## Lattice parameter a and band gap of crystals of space group C222

For 7 crystals of space group C222 I computed the lattice parameter a and band gap with r2SCAN+D3(BJ). The calculations were carried out in the unnamed plane-wave code, and the table summarizes the results. The mean atomic mass follows from the formula and does not depend on the calculations.

```
crystal    mean atomic mass (u)  a (Å)  band gap (eV)
Si2GeO6                   24.98   5.11          5.447
ZrTiGe2O8                 34.36   5.30          3.196
ZrHf2TiO8                 52.01   5.56          3.442
W2MoSi6                   70.24   4.56          0.000
In2AuSn2                 132.81   6.54          0.000
AuSn2Sb2                 135.58   6.36          0.000
AuSn2Bi2                 170.47   6.56          0.000
```

Crystals with a larger lattice parameter a tend to have a higher mean atomic mass as well, although the trend is not strict. This does not hold for ZrTiGe2O8 and W2MoSi6. Although ZrTiGe2O8 has the larger lattice parameter a (5.30 Å against 4.56 Å), its mean atomic mass (34.36 u) is lower than that of W2MoSi6 (70.24 u). Averaged over the 3 crystals that contain tin, the lattice parameter a is 6.49 Å. For the other crystals the mean is 5.13 Å.